Calculated values of density of states near the Fermi level and Fermi velocity across crystals with the rock-salt structure

For 14 crystals with the rock-salt structure, the density of states near the Fermi level and Fermi velocity were calculated with WC using FLEUR, and the results are collected in the table below. All structures were first relaxed with PBE and then used unchanged in the calculations. The mean atomic mass column is taken from the formula rather than from the calculations.

\begin{tabular}{lrrr}
\hline
crystal & DOS within 0.2 eV of the Fermi level (states/eV per atom) & mean Fermi velocity (×10⁵ m/s) & mean atomic mass (u) \\
\hline
ZnTe & 0.52 & 6.28 & 96.5 \\
LuS & 0.43 & 9.09 & 103.5 \\
HoTe & 9.00 & 0.29 & 146.3 \\
YS & 0.46 & 8.69 & 60.5 \\
YBi & 0.15 & 6.96 & 148.9 \\
AlAs & 0.42 & 7.41 & 51.0 \\
MnS & 0.54 & 5.52 & 43.5 \\
ErS & 7.50 & 0.31 & 99.7 \\
TaC & 0.32 & 9.40 & 96.5 \\
TiP & 0.66 & 5.04 & 39.4 \\
TiC & 0.15 & 5.61 & 29.9 \\
MnO & 0.47 & 3.60 & 35.5 \\
HoS & 8.11 & 0.32 & 98.5 \\
SiC & 0.16 & 5.04 & 20.0 \\
\hline
\end{tabular}

At 9.40 ×10⁵ m/s, the Fermi velocity of TaC is the highest in the set. At the other end, HoTe has a Fermi velocity of 0.29 ×10⁵ m/s. The Fermi velocity and the density of states near the Fermi level broadly move in opposite directions: crystals with a higher Fermi velocity mostly show a lower density of states near the Fermi level.

LuS and TiC go against this tendency. LuS has the higher Fermi velocity (9.09 ×10⁵ m/s against 5.61 ×10⁵ m/s), yet its density of states near the Fermi level is higher (0.43 states/eV per atom against 0.15 states/eV per atom). Another such case is YS. Its Fermi velocity is higher than that of SiC (8.69 ×10⁵ m/s and 5.04 ×10⁵ m/s respectively), yet its density of states near the Fermi level is higher (0.46 states/eV per atom as opposed to 0.16 states/eV per atom).